Below are 15 crystals that contain zirconium with their Young's modulus, elastic constant C44, Fermi velocity and Debye temperature. The values were calculated with PBEsol, using VASP.

| crystal | Young's modulus (GPa) | C44 (GPa) | mean Fermi velocity (×10⁵ m/s) | elastic Debye temperature (K) |
|---|---|---|---|---|
| LuZrN2 (R-3m) | 408.37 | 182.4 | 8.4 | 589 |
| Zr2CO (P4/mmm) | 350.05 | 105.9 | 7.5 | 634 |
| Zr2PC (P4/mmm) | 293.06 | 86.7 | 7.1 | 588 |
| ZrInCu2 (Heusler) | 146.69 | 78.8 | 6.9 | 336 |
| ZrZn2In (P4/mmm) | 161.33 | 71.7 | 6.1 | 363 |
| ZrZnCu2 (Heusler) | 124.78 | 64.5 | 5.6 | 327 |
| ZrNbC2 (P-3m1) | 351.00 | 96.0 | 5.0 | 639 |
| Zr2Pd (I4/mmm) | 138.53 | 67.1 | 4.3 | 312 |
| ZrTiS2 (P4mm) | 147.26 | 36.8 | 4.2 | 433 |
| Zr2NiAg (P4/mmm) | 88.92 | 57.6 | 4.0 | 255 |
| ZrV (CsCl type) | 79.33 | 30.6 | 3.5 | 268 |
| ZrCo2Sn (Heusler) | 214.00 | 95.6 | 3.4 | 406 |
| Zr3Hf (P-6m2) | 97.69 | 27.4 | 3.1 | 247 |
| MgZr3 (Cu3Au type) | 114.07 | 56.6 | 2.6 | 330 |
| ZrCo3 (Cu3Au type) | 203.29 | 105.3 | 2.4 | 422 |

The elastic constant C44 is highest for LuZrN2 (182.4 GPa) and lowest for Zr3Hf (27.4 GPa). In most cases, the crystal with the higher elastic constant C44 also has the higher Young's modulus. Not every pair follows the tendency. ZrZnCu2 has a higher elastic constant C44 than ZrTiS2 (64.5 GPa against 36.8 GPa), yet its Young's modulus of 124.78 GPa is lower than the 147.26 GPa of ZrTiS2. ZrCo3 and Zr2PC do not fit the tendency either. With 105.3 GPa, the elastic constant C44 of ZrCo3 is higher than the 86.7 GPa of Zr2PC, but the Young's modulus of ZrCo3 is lower, at 203.29 GPa against 293.06 GPa. With elastic constants C44 of 105.9 GPa and 105.3 GPa, Zr2CO and ZrCo3 are close in elastic constant C44, yet their Young's moduli of 350.05 GPa and 203.29 GPa are not.